Lattice parameter a, density and Fermi velocity for a set of crystals with the bcc structure

Calculations with r2SCAN, carried out in GPAW 26.7.0, give the lattice parameter a, density and Fermi velocity of the 9 crystals with the bcc structure listed below.

```
crystal	a (Å)	density (g/cm³)	mean Fermi velocity (×10⁵ m/s)
Ag	3.272	10.225	14.38
Na	4.224	1.013	11.20
Cu	2.853	9.089	11.35
Fe	2.875	7.808	4.56
V	2.998	6.278	4.07
Pd	3.120	11.638	4.83
K	5.298	0.877	8.90
Al	3.188	2.766	16.86
Mg	3.559	1.791	11.28
```

Where the lattice parameter a is larger, the density is mostly lower. Ag and V run against this tendency: the lattice parameter a of Ag is larger (3.272 Å against 2.998 Å), yet its density is higher (10.225 g/cm³ against 6.278 g/cm³). The lattice parameter a spans from 2.853 Å for Cu up to 5.298 Å for K.